Listed here are 7 crystals of space group I-4m2 that contain tellurium together with their density of states near the Fermi level and lattice parameter a, which were obtained from PBE calculations in GPAW 26.7.0.

| crystal | DOS within 0.2 eV of the Fermi level (states/eV per atom) | a (Å) |
|---|---|---|
| SnSb2Te2S2 | 0.4 | 6.02 |
| In2SnTe2S2 | 0.3 | 6.11 |
| Ga2PbTe4 | 0.6 | 6.13 |
| W4BTe | 1.1 | 5.20 |
| RbMnTe2 | 0.4 | 4.37 |
| GaGeBiTe4 | 0.6 | 6.08 |
| SnAs2Te2S2 | 0.6 | 5.83 |

Within this set, the density of states near the Fermi level does not follow the lattice parameter a in any obvious way.